Crystals that contain oxygen: band gap, density and mean nearest-neighbour distance

For 9 crystals that contain oxygen, this entry gives band gap, density and mean nearest-neighbour distance as obtained from PBEsol+U calculations in SIESTA 5.4.2. Only the formula is needed for the mean atomic mass, which is therefore not a result of the calculations.

| crystal | band gap (eV) | density (g/cm³) | mean atomic mass (u) | mean nearest-neighbour distance (Å) |
|---|---|---|---|---|
| Ba2SrTi3O9 (Cmmm) | 2.08 | 5.74 | 43 | 2.145 |
| NiO (rock salt) | 1.51 | 6.77 | 37 | 2.092 |
| SrCu2O2 (I4_1/amd) | 2.02 | 5.70 | 49 | 1.968 |
| ScInCu2O4 (C2/m) | 1.27 | 5.46 | 44 | 1.917 |
| Ta2O5 (C2/c) | 3.04 | 8.83 | 63 | 1.896 |
| TaNbO5 (Cm) | 1.84 | 6.07 | 51 | 1.886 |
| TaVO5 (P2/m) | 0.29 | 6.61 | 45 | 1.878 |
| ZrSiO4 (P2_1/c) | 2.46 | 5.05 | 31 | 1.827 |
| MgTaVO6 (Cm) | 2.53 | 5.56 | 39 | 1.826 |

In this set, the band gap does not follow the mean nearest-neighbour distance in any recognizable way.